Calculated layer spacing, energy above the bulk and mean nearest-neighbour distance for sheets that contain sulfur

I calculated the layer spacing, energy above the bulk and mean nearest-neighbour distance of 11 sheets that contain sulfur with SevenNet-0+D3(BJ), using SevenNet 0.13.0, and the values are collected in the table below.

| crystal | form | layer spacing (Å) | energy above the bulk (J/m²) | mean nearest-neighbour distance (Å) |
|---|---|---|---|---|
| In3Se2S | 2 layers | 8.37 | 0.284 | 2.5963 |
| SnSeS | 2 layers | 5.68 | 0.331 | 2.6429 |
| BiSbS3 | 2 layers | 9.09 | 0.379 | 2.6463 |
| HfS2 | 4 layers | 5.73 | 0.443 | 2.5380 |
| ZrHf2Se4S2 | 2 layers | 5.93 | 0.443 | 2.5948 |
| MoS2 | 2 layers | 5.86 | 0.502 | 2.4032 |
| Mo2TeSeS2 | 2 layers | 6.58 | 0.507 | 2.4737 |
| WS2 | 3 layers | 6.03 | 0.527 | 2.4099 |
| W2Mo2Se3S5 | 2 layers | 6.08 | 0.531 | 2.4344 |
| Mo2Se3S | 2 layers | 6.20 | 0.539 | 2.4709 |
| MoTeS | 3 layers | 6.35 | 0.647 | 2.5117 |

The energy above the bulk ranges from 0.284 J/m² for In3Se2S up to 0.647 J/m² for MoTeS. I see a general trend: a higher energy above the bulk usually comes with a smaller mean nearest-neighbour distance. I'd point out MoTeS and MoS2 as a counterexample. MoTeS has an energy above the bulk of 0.647 J/m² and MoS2 one of 0.502 J/m², while their mean nearest-neighbour distances are 2.5117 Å and 2.4032 Å, so the mean nearest-neighbour distance of MoTeS is larger. I averaged the energy above the bulk separately: 0.545 J/m² for the 5 crystals that contain molybdenum, and 0.401 J/m² for the rest.